Minimum direct gaps of crystals of space group P3m1 that contain nitrogen

For 9 crystals of space group P3m1 that contain nitrogen, we calculated the minimum direct gaps with HSEsol, running VASP. Here is what came out. The crystal structures were relaxed beforehand with PBEsol. The mean atomic mass in the table follows from the formula alone, so no calculation was needed for it.

| crystal | minimum direct gap (eV) | mean atomic mass (u) |
|---|---|---|
| In5BN6 | 0.8 | 55.75 |
| GaSbN2 | 0.9 | 54.87 |
| YSc2In3N6 | 2.7 | 50.61 |
| ScGa2InN4 | 2.2 | 44.41 |
| YSc2Ga3N6 | 2.4 | 39.34 |
| InBN2 | 1.9 | 38.41 |
| GaBN2 | 4.7 | 27.14 |
| Al5BN6 | 5.5 | 19.15 |
| AlBN2 | 6.5 | 16.45 |

At the top end of the minimum direct gap column is AlBN2 (6.5 eV), and at the bottom end is In5BN6 (0.8 eV). Where the minimum direct gap is larger, the mean atomic mass is usually lower. A case that breaks the pattern is YSc2In3N6 next to InBN2. Its minimum direct gap is larger, 2.7 eV compared with 1.9 eV, and still its mean atomic mass is higher, 50.61 u compared with 38.41 u. For AlBN2 6.5 eV, GaBN2 4.7 eV, InBN2 1.9 eV, with one element swapped for the next one down the group, the minimum direct gap decreases step by step. Splitting the table, we find a mean minimum direct gap of 1.9 eV for the 4 crystals that contain indium and 4.0 eV for the others.